The transverse speed of sound, formation energy and bulk modulus given here for 9 crystals of space group Cm that contain germanium were obtained by calculation, using PBEsol as implemented in the unnamed code.

```
crystal        transverse speed of sound (km/s)  formation energy (eV/atom)  bulk modulus (GPa)
Zr4Si7Ge                                  4.317                     −0.7469                 133
Si9Ge2Sn                                  4.064                      0.0465                  83
WMoSiGe3                                  3.982                     −0.2169                 195
Zr4Si3Ge5                                 3.681                     −0.7110                 125
Al3GaGeSb2Te                              2.556                     −0.1319                  53
La2SiGeO7                                 2.386                     −2.9082                 108
Ge6Te2Se3S                                2.343                     −0.1914                  46
Ge3Sn3Te3Se2S                             2.167                     −0.2602                  43
Cu2GeSe3                                  1.740                     −0.1740                  69
```

The highest transverse speed of sound in the table belongs to Zr4Si7Ge, at 4.317 km/s. The lowest belongs to Cu2GeSe3, at 1.740 km/s. The bulk modulus and the transverse speed of sound tend to go together in this table: a higher bulk modulus usually comes with a higher transverse speed of sound. Compare Zr4Si3Ge5 with Si9Ge2Sn. Although Zr4Si3Ge5 has the higher bulk modulus (125 GPa, against 83 GPa for Si9Ge2Sn), its transverse speed of sound of 3.681 km/s is lower than the 4.064 km/s of Si9Ge2Sn. A further exception is Cu2GeSe3 compared with Ge6Te2Se3S: Cu2GeSe3 has the higher bulk modulus (69 GPa against 46 GPa), yet its transverse speed of sound of 1.740 km/s is lower than the 2.343 km/s found for Ge6Te2Se3S. Among the crystals, 5 contain silicon. Their mean transverse speed of sound is 3.686 km/s, compared with 2.201 km/s for the others. These results do not tell whether every crystal listed can actually be made. Some are known only from calculations.